SIESTA was used to calculate bulk modulus, Young's modulus and mean nearest-neighbour distance at the PW91 level for 9 crystals that contain mercury, and the table reports the values obtained.

| crystal | structure | bulk modulus (GPa) | Young's modulus (GPa) | mean nearest-neighbour distance (Å) |
|---|---|---|---|---|
| HgTe | zinc blende | 43 | 33 | 2.8750 |
| HgCdTe2 | P3m1 | 39 | 36 | 2.8463 |
| LiHg | CsCl type | 41 | 70 | 2.8239 |
| HgCdSe2 | P3m1 | 54 | 39 | 2.6732 |
| Hg2SeS | R3m | 52 | 36 | 2.6252 |
| CdHgS2 | P3m1 | 64 | 46 | 2.5580 |
| CsHgF3 | cubic perovskite | 54 | 46 | 2.5153 |
| Cs2CaHgF6 | Fm-3m | 53 | 58 | 2.4661 |
| MgHg2N2 | P-3m1 | 102 | 100 | 2.3264 |

The largest value of bulk modulus is found for MgHg2N2, the smallest for HgCdTe2. The two values are 102 GPa and 39 GPa. In general, where the mean nearest-neighbour distance is larger, the bulk modulus is lower. Compare CdHgS2 (mean nearest-neighbour distance 2.5580 Å, bulk modulus 64 GPa) with Cs2CaHgF6 (mean nearest-neighbour distance 2.4661 Å, bulk modulus 53 GPa). Here the crystal with the larger mean nearest-neighbour distance has the higher bulk modulus.